Crystals of space group P4/mmm that contain tungsten: calculated elastic constant C13, minimum optical phonon frequency, elastic constant C11 and elastic constant C12

We calculated the elastic constant C13, minimum optical phonon frequency, elastic constant C11 and elastic constant C12 of 13 crystals of space group P4/mmm that contain tungsten using PET-OMat-S as implemented in UPET 0.3.1, and the results are collected in the following table.

```
crystal     C13 (GPa)  min. optical phonon at Γ (cm⁻¹)  C11 (GPa)  C12 (GPa)
W2MoO9           32.0                             −319      572.5         28
Ba2CeWS6         32.1                             −111      111.3         35
W3MoO12          33.1                             −309      570.6         35
ReWO6            37.7                               56      601.2         42
TiAl2W          101.5                              100      277.8         73
Ti2Al9W          86.1                               88      143.8         94
CoCuW2          181.3                               98      438.2        104
Ti2Al12WMo       61.1                               72      183.1        110
PtW2Ge5         133.1                              −75       83.8        162
Ga5PtW2          92.7                              −69      204.5        168
Co2RhW          180.7                              100      386.4        213
TcWO6            38.4                              −97      362.0        229
CoNiW2          163.8                               98      180.8        368
```

While the elastic constant C13 hardly differs between W2MoO9 (32.0 GPa) and Ba2CeWS6 (32.1 GPa), the minimum optical phonon frequency does, being −319 cm⁻¹ for the former and −111 cm⁻¹ for the latter. In general, a higher elastic constant C13 goes along with a higher minimum optical phonon frequency in this set. For PtW2Ge5 and Ti2Al9W the tendency does not hold. With 133.1 GPa, the elastic constant C13 of PtW2Ge5 is higher than the 86.1 GPa of Ti2Al9W, yet its minimum optical phonon frequency, −75 cm⁻¹, is lower than 88 cm⁻¹.

Imaginary phonon frequencies are reported in the table as negative numbers. Where they occur, the structure is not dynamically stable in the form considered.